## Crystals of space group I2_12_12_1 and their calculated band gap, formation energy, density and mean nearest-neighbour distance

The following table reports calculated band gap, formation energy, density and mean nearest-neighbour distance for 10 crystals of space group I2_12_12_1. The calculations were made with r2SCAN, and the unnamed code was used throughout.

| crystal | band gap (eV) | formation energy (eV/atom) | density (g/cm³) | mean nearest-neighbour distance (Å) |
|---|---|---|---|---|
| LaHfNO2 | 2.9 | −3.108 | 8.7 | 2.18 |
| SiGe2SnC4 | 1.7 | 0.287 | 5.7 | 1.96 |
| CdSiAsP | 1.5 | −0.243 | 4.5 | 2.37 |
| AlAuSeS | 1.3 | −0.647 | 6.2 | 2.35 |
| CdGeAsP | 0.7 | −0.157 | 5.1 | 2.43 |
| ZnCd2Se3 | 0.6 | −0.663 | 6.1 | 2.59 |
| Si3Ge4Sn | 0.6 | 0.047 | 4.5 | 2.43 |
| MgPbAsP | 0.5 | −0.246 | 5.0 | 2.59 |
| CdSnAsP | 0.4 | −0.188 | 5.2 | 2.57 |
| ZrTaV4 | 0.0 | −0.008 | 8.4 | 2.63 |

- The values of band gap lie between 0.0 eV, found for ZrTaV4, and 2.9 eV, found for LaHfNO2.
- Crystals with a larger mean nearest-neighbour distance tend, on the whole, to have a smaller band gap.
- Compare ZnCd2Se3 and CdSnAsP: the mean nearest-neighbour distance is larger for ZnCd2Se3 (2.59 Å against 2.57 Å), whereas the band gap of ZnCd2Se3 is larger (0.6 eV against 0.4 eV). This does not follow the tendency.
- Down one group of the periodic table, with all other elements unchanged, the band gap falls steadily: CdSiAsP 1.5 eV, CdGeAsP 0.7 eV, CdSnAsP 0.4 eV.

The present calculations say nothing about whether each of these crystals can be made, and a number of them remain hypothetical.